### Crystals that contain gallium: density, effective hole mass and minimum direct gap

For 15 crystals that contain gallium, density, effective hole mass and minimum direct gap were computed at the PW91 level using SIESTA 5.4.2 and are summarized in the table. The mean atomic masses listed are formula-based values, not calculation results.

\begin{tabular}{lrrrrr}
\hline
crystal & structure & mean atomic mass (u) & density (g/cm³) & hole mass (mₑ) & minimum direct gap (eV) \\
\hline
GaAlP2 & R3m & 39.66 & 3.1 & 0.25 & 1.7 \\
Al4Ga2As5P & Cm & 54.41 & 3.9 & 0.23 & 1.1 \\
GaAl3N4 & P3m1 & 25.84 & 3.9 & 0.70 & 3.2 \\
SrGaSiH & P3m1 & 46.61 & 4.0 & 0.40 & 1.0 \\
ScGaAs2 & P3m1 & 66.13 & 4.2 & 0.18 & 0.7 \\
GaInP2 & R3m & 61.62 & 4.3 & 0.13 & 0.5 \\
CaGa2Se4 & I-4 & 70.77 & 4.3 & 1.92 & 2.3 \\
Al2GaSb2As & Pm & 73.69 & 4.3 & 0.26 & 0.4 \\
Ga2AsP & P-4m2 & 61.34 & 4.5 & 0.11 & 0.7 \\
Ga4SbAsP2 & I-4 & 67.19 & 4.7 & 0.10 & 0.5 \\
Ga4As3P & Cm & 66.83 & 4.8 & 0.07 & 0.4 \\
AlGa2N3 & P3m1 & 34.74 & 5.0 & 0.46 & 2.2 \\
AlGaIn2O6 & P-6m2 & 42.23 & 5.9 & 1.80 & 1.7 \\
Ga5In3N8 & Pm & 50.32 & 6.2 & 0.22 & 0.6 \\
GaInO3 & R3c & 46.51 & 6.6 & 1.55 & 1.3 \\
\hline
\end{tabular}

Crystals with a larger effective hole mass tend to have a larger minimum direct gap. Al2GaSb2As deviates from this trend: its effective hole mass (0.26 mₑ) exceeds that of Ga2AsP (0.11 mₑ), yet its minimum direct gap (0.4 eV) is smaller than that of Ga2AsP (0.7 eV).